## Table of Young's modulus, electronic permittivity, effective hole mass and band gap for crystals that contain arsenic

Calculations with PBE+D3(BJ) in VASP give the Young's modulus, electronic permittivity, effective hole mass and band gap of the 6 crystals that contain arsenic listed below.

| crystal | structure | Young's modulus (GPa) | electronic relative permittivity | hole mass (mₑ) | band gap (eV) |
|---|---|---|---|---|---|
| AlAs | wurtzite | 98.96 | 9.33 | 0.30 | 1.71 |
| Be2AsI | P3m1 | 57.69 | 6.65 | 0.42 | 1.24 |
| Sb2AsPO8 | Pm | 60.91 | 4.13 | 0.77 | 2.98 |
| AsI3 | R-3 | 23.52 | 8.65 | 0.94 | 1.98 |
| AsPI6 | R3 | 24.42 | 8.90 | 1.00 | 1.87 |
| HfAsI | P3m1 | 57.21 | 12.26 | 1.13 | 1.20 |

The highest Young's modulus belongs to AlAs (98.96 GPa), the lowest Young's modulus to AsI3 (23.52 GPa). Crystals with a larger effective hole mass mostly have a lower Young's modulus. HfAsI and AsI3 go against the tendency. With 1.13 mₑ against 0.94 mₑ, the effective hole mass of HfAsI is larger, while its Young's modulus, 57.21 GPa, is higher than that of AsI3, 23.52 GPa.